Longitudinal speed of sound and mean nearest-neighbour distance for crystals of space group R-3 that contain niobium

For 9 crystals of space group R-3 that contain niobium, I calculated the longitudinal speed of sound and mean nearest-neighbour distance with SevenNet-0, using SevenNet. The values are collected below.

| crystal | longitudinal speed of sound (km/s) | mean nearest-neighbour distance (Å) |
|---|---|---|
| Ta6Nb | 3.689 | 2.87 |
| NbGa10Mo | 3.686 | 2.76 |
| Zr3Nb3Hg2 | 3.725 | 2.73 |
| NbCo10Mo | 5.368 | 2.50 |
| TaNbAg2O6 | 5.529 | 2.10 |
| Nb3RuO8 | 6.933 | 2.05 |
| Li2NbBiO6 | 5.414 | 2.01 |
| Li2TaNbO6 | 6.361 | 2.01 |
| Li2NbVO6 | 7.357 | 1.93 |

Of the crystals listed, Ta6Nb has the largest mean nearest-neighbour distance, at 2.87 Å, while Li2NbVO6 has the smallest, at 1.93 Å. The mean nearest-neighbour distance and the longitudinal speed of sound broadly move in opposite directions. Crystals with a larger mean nearest-neighbour distance mostly have a lower longitudinal speed of sound. Compare Nb3RuO8 with Li2NbBiO6. The mean nearest-neighbour distance is 2.05 Å for Nb3RuO8 and 2.01 Å for Li2NbBiO6, so it is larger for Nb3RuO8, yet the longitudinal speed of sound of Nb3RuO8, 6.933 km/s, is higher than the 5.414 km/s of Li2NbBiO6.